Table 1 lists the maximum shift of a host atom, gap between filled and empty levels and defect formation energy of 11 point defects in crystals that contain sulfur. I calculated all values with PBEsol in GPAW.

| crystal | crystal structure | defect | max. shift of a host atom (Å) | gap between filled and empty levels (eV) | defect formation energy (eV) |
|---|---|---|---|---|---|
| Zn2SeS | Cm | Se interstitial, cell of 25 atoms | 1.024 | 1.015 | 2.7 |
| ZnS | wurtzite | S vacancy, cell of 35 atoms | 0.517 | 1.979 | 2.1 |
| ZrTiS4 | P2_1/m | S interstitial, cell of 25 atoms | 0.374 | 0.416 | 1.5 |
| Zn4TeSeS2 | P3m1 | Zn-on-Te antisite (site 1 of 2), cell of 48 atoms | 0.325 | 0.000 | 2.6 |
| Cd2TeS | R3m | Te-on-S antisite, cell of 28 atoms | 0.242 | 0.151 | 0.4 |
| Zn7HgTe2S6 | P3m1 | Te-on-S antisite (site 2 of 6), cell of 48 atoms | 0.216 | 0.169 | 0.6 |
| InCuSeS | Pmm2 | Cu vacancy, cell of 31 atoms | 0.147 | 0.000 | 0.6 |
| Mo4Se7S | – | Mo vacancy (next to 6 Se), sheet, cell of 35 atoms | 0.119 | 0.000 | 6.3 |
| Zn5CdS6 | P3m1 | Zn vacancy (site 1 of 5), cell of 35 atoms | 0.095 | 0.000 | 4.1 |
| Rb2Li2SeS | P2_1/m | S vacancy, cell of 23 atoms | 0.082 | 0.957 | 4.5 |
| GeSeS | I2_12_12_1 | Se-on-S antisite, cell of 36 atoms | 0.068 | 1.470 | 0.2 |

In this table I find no clear relation between the defect formation energy and the gap between filled and empty levels. I find the highest defect formation energy for the Mo vacancy in Mo4Se7S (6.3 eV) and the lowest defect formation energy for the Se-on-S antisite in GeSeS (0.2 eV).

The defects considered here carry no charge. Their energies are referenced to the pure elements, with which atoms are exchanged.